# A survey of crystals that contain selenium by calculated mean nearest-neighbour distance, shear modulus and bulk modulus

The table below collects the calculated mean nearest-neighbour distance, shear modulus and bulk modulus of 10 crystals that contain selenium, obtained with MACE-MPA-0+D3(BJ) in MACE 0.3.16. As for the mean atomic mass, it follows from the formula and involves no calculation.

```
crystal    structure  mean atomic mass (u)  mean nearest-neighbour distance (Å)  shear modulus (GPa)  bulk modulus (GPa)
Zn3Cd5Se8         Cm                    87                               2.5315                 15.2                  51
ScSiSe3          R-3                    62                               2.3655                 23.9                  35
Bi4Te3Se3         Pm                   146                               2.9020                 12.9                  30
Zn4TeSe3          Cm                    78                               2.4718                 23.7                  60
Bi4Te4SeS       C2/m                   146                               3.0324                 18.7                  36
W2Mo2SeS7       P3m1                    72                               2.4191                 41.0                  70
P8TeSe11          P1                    62                               2.3136                 10.3                  20
Bi2TeSeS          Pm                   131                               2.8883                 15.5                  31
AlInSe2           Cm                    75                               2.4903                 15.4                  25
Mg2TeSe         R-3m                    64                               2.7912                 36.4                  61
```

Crystals with a higher bulk modulus mostly have a higher shear modulus as well. An exception appears with Zn3Cd5Se8 and ScSiSe3. Although Zn3Cd5Se8 has the higher bulk modulus (51 GPa against 35 GPa), its shear modulus of 15.2 GPa is lower than the 23.9 GPa of ScSiSe3.